## Band gap, electronic permittivity and birefringence across a set of crystals that contain oxygen

Calculated values of band gap, electronic permittivity and birefringence for 8 crystals that contain oxygen are collected in the table. The calculations used PBE+D3(BJ) in Quantum ESPRESSO 7.5. All structures come from an earlier relaxation with PBE, a different method. The mean atomic mass needs no calculation of the crystal, since the formula fixes it.

```
crystal         structure  band gap (eV)  electronic relative permittivity  birefringence, extraordinary less ordinary index  mean atomic mass (u)
SiPbO3   cubic perovskite            1.3                              5.86                                            0.0000                    57
SiO2               rutile            5.1                              3.48                                            0.0480                    20
LiAlO2               R-3m            6.2                              3.10                                           -0.0571                    16
NaAlO2               R-3m            4.7                              2.99                                           -0.0625                    20
RbClO3                R3m            5.3                              2.30                                           -0.1167                    34
NaNO3                 R3m            2.6                              2.28                                           -0.2408                    17
LiNO3                 R3m            2.6                              2.27                                           -0.2479                    14
KNO3                  R3m            3.0                              2.13                                           -0.2005                    20
```

As a rule, a higher electronic permittivity goes with a higher birefringence in this table. SiPbO3 runs against this: its electronic permittivity is higher than that of SiO2 (5.86 against 3.48), yet its birefringence, 0.0000, is lower than the 0.0480 of SiO2. Looking at the birefringence alone, the range runs from -0.2479 for LiNO3 to 0.0480 for SiO2.